### Formation energies of crystals of space group Pmm2

We calculate the formation energies of 15 crystals of space group Pmm2 with PBEsol in GPAW and collect the values in the table below. The formula alone fixes the mean atomic mass, so it is not a calculated result.

```
crystal       mean atomic mass (u)  formation energy (eV/atom)
Ni6CuAu5                       117                       0.266
Pb3SbP                         155                       0.193
In2Ni3Ag3Sb2                    97                       0.034
Nb4Zn3In6Si3                    84                      -0.069
MnFe2Ni5Pd4                     74                      -0.076
InAgAuSn                       135                      -0.126
AlGa5Sb5As                      88                      -0.158
ReWP2                          108                      -0.333
ScInTe2H2                       69                      -0.374
Sc2CdAuGe2                      91                      -0.551
PdIrSi2                         89                      -0.573
TaGeSn2O8                       52                      -1.829
KNaNb2O6                        34                      -2.593
Ti3NbO8                         30                      -2.918
SrCaHf2O6                       58                      -3.324
```

The table shows a tendency for the formation energy to increase with the mean atomic mass. ReWP2 and Nb4Zn3In6Si3 go against this tendency: ReWP2 has the higher mean atomic mass (108 u against 84 u), yet its formation energy is lower (-0.333 eV/atom against -0.069 eV/atom). Averaged over the 4 crystals that contain oxygen, the formation energy is -2.666 eV/atom. The remaining crystals average -0.161 eV/atom.